## Table of calculated formation energy, effective hole mass, elastic constant C12 and band gap: crystals that contain selenium

The following table gives the formation energy, effective hole mass, elastic constant C12 and band gap of 7 crystals that contain selenium, as calculated in VASP 6.6.1 with r2SCAN+rVV10.

| crystal | formation energy (eV/atom) | hole mass (mₑ) | C12 (GPa) | band gap (eV) |
|---|---|---|---|---|
| Ge3Te2Se (P3m1) | -0.0809 | 0.214 | 23.8 | 0.6 |
| As2Te2Se (R-3m) | -0.0493 | 0.257 | 22.5 | 0.6 |
| ZrHfSeS3 (P3m1) | -1.7977 | 0.331 | 28.4 | 0.8 |
| MoSe2 (P6_3/mmc) | -0.7514 | 0.924 | 46.1 | 1.0 |
| HfSeS (P3m1) | -1.7196 | 0.324 | 27.9 | 1.0 |
| W3MoSe8 (P-6m2) | -0.6428 | 0.896 | 43.7 | 1.0 |
| WSe2 (P6_3/mmc) | -0.6068 | 0.826 | 42.8 | 1.1 |

In most cases, a higher elastic constant C12 goes together with a larger effective hole mass. Comparing Ge3Te2Se with As2Te2Se shows an exception. The elastic constant C12 of Ge3Te2Se is higher (23.8 GPa against 22.5 GPa), while its effective hole mass is smaller (0.214 mₑ against 0.257 mₑ). At the upper end of the elastic constant C12 values is MoSe2, with 46.1 GPa. At the lower end is As2Te2Se, with 22.5 GPa.